### Computed distance to the site's neighbours and maximum gap near the Fermi level of point defects in crystals that contain aluminium

This table holds the distance to the site's neighbours and maximum gap near the Fermi level that I calculated for 10 point defects in crystals that contain aluminium. The calculations were done with PBE in GPAW 26.7.0.

```
crystal      crystal structure                                                                defect  mean distance to neighbours (Å)  max. gap near the Fermi level (eV)
AlP                zinc blende                                            Ge-doped, cell of 54 atoms                           2.3985                                 1.3
GaAlAs2                 Pmn2_1                                            Si-doped, cell of 32 atoms                           2.4361                                 0.7
AlAs               zinc blende                                             S-doped, cell of 32 atoms                           2.4839                                 1.4
AlInP2                     R3m                                            Mg-doped, cell of 28 atoms                           2.5026                                 1.4
Ga3AlAs4                  Amm2                                            Ge-doped, cell of 32 atoms                           2.5484                                 0.2
AlIn5P6                     Pm                                            Hg-doped, cell of 24 atoms                           2.5609                                 0.6
AlGa2As3                  C222                                            Sb-doped, cell of 24 atoms                           2.6251                                 0.5
Al2AsP                    P3m1  Te-doped, +1.2% biaxial strain in the (0001) plane, cell of 36 atoms                           2.7080                                 1.7
Al4In3As3P4                R3m                                            Te-doped, cell of 42 atoms                           2.7340                                 0.6
AlCuS2                   I-42d                                            Cl-doped, cell of 32 atoms                           2.9563                                 1.1
```

I see no clear relation between the maximum gap near the Fermi level and the distance to the site's neighbours in this table.